Table lists 13 crystals of space group P4mm with density, basal-plane Drude plasma energy and basal-plane product of resistivity and mean free path, calculated with PBE in VASP. Mean atomic mass is not a calculated result. It follows from the formula.

| crystal | mean atomic mass (u) | density (g/cm³) | basal-plane Drude plasma energy (eV) | basal-plane product of resistivity and mean free path (×10⁻¹⁶ Ω m²) |
|---|---|---|---|---|
| NiAgRu2 | 92.2 | 10.843 | 6.1 | 5.505 |
| CoNiCuPt | 94.1 | 12.514 | 5.9 | 6.682 |
| Fe2CoNi | 57.3 | 8.397 | 5.9 | 6.814 |
| TiNbCr2N2 | 45.5 | 6.967 | 6.1 | 7.988 |
| AlCoAgPt | 97.2 | 11.182 | 4.8 | 8.803 |
| AlNiCuW | 83.3 | 10.545 | 5.5 | 8.874 |
| Al2Ni2CuPt | 71.7 | 9.366 | 5.5 | 9.015 |
| TaAlCoRu | 92.0 | 10.859 | 4.1 | 10.633 |
| TiGaCoNi | 58.8 | 7.580 | 3.9 | 12.071 |
| Al3NiIrRu | 72.2 | 9.114 | 4.8 | 12.758 |
| Al3NiRhRu | 57.3 | 7.265 | 4.5 | 14.226 |
| TaInCoRu | 113.9 | 12.023 | 3.1 | 15.473 |
| TiCoNiCu | 57.3 | 7.773 | 3.1 | 16.773 |

The highest density belongs to CoNiCuPt (12.514 g/cm³) and the lowest to TiNbCr2N2 (6.967 g/cm³). In most rows a higher density goes with a higher mean atomic mass.

Exception: Fe2CoNi has the higher density (8.397 g/cm³ vs 7.580 g/cm³ for TiGaCoNi), but its mean atomic mass is lower (57.3 u vs 58.8 u). Density of TiGaCoNi is below that of Fe2CoNi while its atoms are heavier. Explanation: more volume per atom, 12.882 Å³ for TiGaCoNi and 11.337 Å³ for Fe2CoNi. 3 crystals contain titanium. Their mean density is 7.440 g/cm³, against 10.211 g/cm³ for the rest. Expect densities slightly below measured values, since PBE usually gives slightly larger volumes.